We calculated the work function and net spin moment per atom of 8 films that contain nickel with AM05 in SIESTA 5.4.2. The results are collected in the table. The crystal structures were relaxed beforehand with PBEsol.

| crystal | crystal structure | film | work function (eV) | net moment per atom (μB) |
|---|---|---|---|---|
| CoNi(10-10) | R-3m | 3.5 Å | 4.3 | 1.252 |
| VNiSi(110) | half-Heusler | 3.8 Å | 4.1 | 0.332 |
| FeNiAs2(11-20) | – | 7 Å, Fe at the surface | 4.7 | 0.344 |
| FeNi(110) | P4/mmm | 8.7 Å | 4.2 | 1.685 |
| NiCu(10-10) | R-3m | 4.3 Å | 4.7 | 0.218 |
| NiPt(11-20) | WC type | 5.4 Å | 4.8 | 0.547 |
| Fe3Ni2(100) | C2/m | 5.7 Å | 4.2 | 1.895 |
| Fe2Ni3Pd3(111) | – | 8 Å, Pd at the surface | 5.1 | 1.073 |

The largest work function belongs to Fe2Ni3Pd3(111) (5.1 eV). The smallest belongs to VNiSi(110) (4.1 eV). In this table, the net spin moment per atom and the work function show no clear relation.